**Gap between filled and empty levels and maximum atomic spin moment computed for point defects in crystals that contain germanium**

The following table reports the gap between filled and empty levels and maximum atomic spin moment of 13 point defects in crystals that contain germanium. All values were computed at the r2SCAN level with VASP. The crystal structures had previously been relaxed with PBE.

```
crystal,crystal structure,defect,gap between filled and empty levels (eV),max. spin moment of an atom (μB)
HfGeO4,I4_1/a,"V-doped, cell of 24 atoms",0.97,1.07
Hf2SiGeO8,I-4,"Hf vacancy (site 1 of 2), cell of 23 atoms",0.00,0.65
GeSn3O8,Cmmm,"Sn vacancy (site 1 of 2), cell of 23 atoms",0.00,0.61
Si5GeN8,Pm,"N interstitial, cell of 29 atoms",1.81,0.59
Si3Ge3N8,R3,"Ge vacancy, cell of 27 atoms",0.50,0.57
SiGeO4,P2/c,"Ge vacancy, cell of 23 atoms",0.03,0.53
Mg4SiGeO8,P3m1,25% Ag,0.00,0.46
Si4GeSnN8,Pm,"N-on-Si antisite (site 4 of 4), cell of 28 atoms",0.93,0.40
KAgGeF6,F-43m,"Sb-doped, cell of 36 atoms",0.27,0.26
SiGeSe2S2,C2,"Br-doped, cell of 36 atoms",0.67,0.24
GeSe2,Fdd2,16.7% Sb,0.46,0.22
SiGe5N8,Pm,"N vacancy (site 1 of 8), cell of 27 atoms",0.40,0.20
Si2GeN4,Cc,"Sb-doped, cell of 28 atoms",0.26,0.19
```

We find no systematic dependence of the maximum atomic spin moment on the gap between filled and empty levels among these crystals. Averaged over the 5 crystals that contain nitrogen, the gap between filled and empty levels is 0.78 eV, and over the others 0.30 eV.